The following table holds calculated mean nearest-neighbour distance and Poisson's ratio for 16 crystals of two elements. The unnamed code was used with rVV10 for all of them.

```
crystal,structure,mean nearest-neighbour distance (Å),Poisson's ratio
H4C5,P2_1/c,1.13,0.303
PbSe,I4/mmm,3.12,0.264
Ga2Se5,C2/m,2.48,0.255
ThC,rock salt,2.70,0.269
BP,P6_3/mmc,1.86,0.227
Se2C,Cmce,1.72,0.343
Bi2Se3,R3m,2.95,0.293
V2O5,P-1,1.69,0.315
ThS3,P2_1/m,2.50,0.293
ZnAu,CsCl type,2.78,0.429
ZnS,P6_222,2.41,0.284
ZrTe2,Pa-3,2.96,0.341
Ta2O5,C2/m,1.93,0.372
ZrSe2,I4_1/amd,2.70,0.235
ThSe3,P2_1/m,2.72,0.296
AuO2,Cmcm,2.01,0.272
```

In this table the Poisson's ratio and the mean nearest-neighbour distance show no clear relation.